### Calculated maximum atomic spin moment, formation energy and volume per atom for crystals of space group Cmce

This entry gives maximum atomic spin moment, formation energy and volume per atom for 9 crystals of space group Cmce. The values come from PBE+U calculations in VASP 6.6.1. Mean atomic mass does not depend on the calculations. The formula fixes it.

```
crystal    mean atomic mass (u)  max. spin moment of an atom (μB)  formation energy (eV/atom)  volume per atom (Å³)
Ca4Fe2O7                     30                               4.2                      −2.689                  13.0
Mg2V2NiO8                    26                               1.8                      −2.476                  11.4
V2Zn2FeO8                    32                               3.7                      −2.067                  11.8
V2MnCd2O8                    39                               4.6                      −2.061                  13.6
VMn2O6                       29                               4.0                      −1.770                  10.3
CsCaMnO3                     46                               3.8                      −2.178                  17.3
Sr2CoF6                      39                               2.8                      −3.581                  15.6
CsCoO2                       56                               2.8                      −1.530                  20.0
Mn3Bi2O8                     55                               3.9                      −1.783                  13.1
```

Volume per atom ranges from 10.3 Å³ for VMn2O6 to 20.0 Å³ for CsCoO2. There is a tendency here. Crystals with a higher mean atomic mass usually have a larger volume per atom. An example that breaks the trend is Mn3Bi2O8, whose mean atomic mass of 55 u is higher than the 39 u of Sr2CoF6, but whose volume per atom of 13.1 Å³ is smaller than the 15.6 Å³ of Sr2CoF6. Split the table by whether the crystals contain vanadium. The 4 that do have a mean volume per atom of 11.8 Å³. The others average 15.8 Å³.